**Table of band gap and mean nearest-neighbour distance for crystals that contain caesium**

The table below gives the band gap and mean nearest-neighbour distance of 14 crystals that contain caesium, calculated with r2SCAN in GPAW 26.7.0.

| crystal | band gap (eV) | mean nearest-neighbour distance (Å) |
|---|---|---|
| CsKSiF6 (F-43m) | 8.05 | 2.01 |
| CsK3Cl4 (Pm-3m) | 5.28 | 3.26 |
| CsLiBr2 (P4/nmm) | 4.97 | 2.84 |
| Cs3ScBr6 (Fm-3m) | 3.81 | 3.04 |
| Cs2PtF6 (P-3m1) | 3.26 | 2.21 |
| Cs2HgO2 (I4/mmm) | 2.58 | 2.35 |
| CsBr2F (P4/mmm) | 2.10 | 2.56 |
| CsRbPdBr5F (Imm2) | 0.83 | 2.64 |
| CsTaS3 (P6_3mc) | 0.68 | 2.59 |
| Cs2WCl6 (Fm-3m) | 0.00 | 2.66 |
| CsZnH3 (cubic perovskite) | 0.00 | 2.21 |
| Cs2NaVCl6 (Fm-3m) | 0.00 | 2.69 |
| Cs2TeBrF6 (Fm-3m) | 0.00 | 2.41 |
| CsZn4Bi2As (P4/mmm) | 0.00 | 2.86 |

If we sort the table by mean nearest-neighbour distance, CsK3Cl4 comes out on top with 3.26 Å and CsKSiF6 at the bottom with 2.01 Å. If you look for a link between mean nearest-neighbour distance and band gap in these data, you will not find a clear one. A similar mean nearest-neighbour distance does not mean a similar band gap. For CsLiBr2 the values are 2.84 Å and 4.97 eV, for CsZn4Bi2As they are 2.86 Å and 0.00 eV.